The table lists ionisation energy, band gap and surface energy for 14 films with (100) faces, calculated with r2SCAN in the unnamed code.

\begin{tabular}{lrrrrr}
\hline
crystal & crystal structure & film & ionisation energy (eV) & band gap (eV) & surface energy (J/m²) \\
\hline
AlGa4P5(100) & Imm2 & 5.8 Å & 5.72 & 0.7 & 1.00 \\
SiO2(100) & rutile & 8.4 Å & 9.07 & 5.6 & 1.34 \\
CsAg3S2(100) & C2/m & 21.9 Å & 4.14 & 0.8 & 0.45 \\
In3SbAsP(100) & Imm2 & 6.5 Å & 4.87 & 0.4 & 0.58 \\
Sr2ZrTiO6(100) & I4/m & 11.2 Å & 6.35 & 3.4 & 1.19 \\
NbAlO4(100) & P2\_1 & 4.9 Å & 7.94 & 3.6 & 1.11 \\
GaCuO2(100) & Pna2\_1 & 8.0 Å & 5.29 & 0.6 & 0.87 \\
CeCo2Si2(100) & I4/mmm & 3.9 Å & 4.11 & 0.2 & 1.84 \\
CsCSN(100) & Pnma & 8.2 Å & 5.68 & 4.8 & 0.13 \\
ZnHgSe2(100) & Pna2\_1 & 10.7 Å & 5.74 & 1.2 & 0.25 \\
ZrTi3O8(100) & Cmmm & 9.7 Å & 7.64 & 1.9 & 1.02 \\
SiGeO4(100) & P2\_1 & 13.0 Å & 7.19 & 2.0 & 1.53 \\
Li3SbO4(100) & I4/mmm & 10.4 Å & 6.02 & 2.4 & 0.73 \\
AlGa2N3(100) & Imm2 & 4.7 Å & 5.56 & 1.7 & 2.28 \\
\hline
\end{tabular}

The ionisation energy ranges from 4.11 eV for CeCo2Si2(100) to 9.07 eV for SiO2(100). The data show a tendency for band gap to increase with ionisation energy: entries with a higher ionisation energy mostly have a larger band gap. The tendency does not hold for ZrTi3O8(100) compared with CsCSN(100). With ionisation energy values of 7.64 eV and 5.68 eV, their band gaps are 1.9 eV and 4.8 eV, so the band gap of ZrTi3O8(100) is smaller. The ionisation energy of AlGa4P5(100) (5.72 eV) is close to that of CsCSN(100) (5.68 eV), while their band gaps are 0.7 eV and 4.8 eV. Mean ionisation energy: 7.07 eV for the 7 crystals that contain oxygen, 5.12 eV for the remaining ones.